### A comparison of mean nearest-neighbour distance, minimum direct gap and surface energy across films that contain fluorine

Listed below are 13 films that contain fluorine, each with its mean nearest-neighbour distance, minimum direct gap and surface energy, all calculated with PBEsol as implemented in SIESTA 5.4.2.

```
crystal	crystal structure	film	mean nearest-neighbour distance (Å)	minimum direct gap (eV)	surface energy (J/m²)
Na2ClF(110)	P4/mmm	13.3 Å	2.48	5.160	0.08
CsAsF6(11-20)	R-3	3.7 Å	1.95	5.012	0.12
CsSO2F(010)	Pnma	9.5 Å	1.86	3.730	0.22
BaSrI2F2(11-20)	R-3m	6.4 Å	2.83	3.358	0.24
NaF(001)	rock salt	6.9 Å	2.31	6.041	0.34
PbF2(001)	P4_12_12	6.0 Å	2.35	4.214	0.42
CaF2(111)	fluorite	9.4 Å	2.34	7.388	0.49
ZnCdPF(11-20)	P-6m2	6.1 Å	2.29	1.371	0.51
CdF2(110)	fluorite	3.9 Å	2.23	3.282	0.60
MgZnF4(100)	P-42_1m	7.1 Å	1.97	4.798	0.80
MgF2(100)	rutile	11.6 Å	1.98	6.398	0.89
CaHfO2F2(11-20)	R3m	7.4 Å	2.07	4.406	0.90
SrF2(311)	fluorite	10.6 Å	2.37	5.783	1.01
```

CaF2(111) stands at the upper end of the range, with a minimum direct gap of 7.388 eV, and ZnCdPF(11-20) at the lower end, with 1.371 eV. Comparing the surface energy with the minimum direct gap across the table reveals no consistent pattern.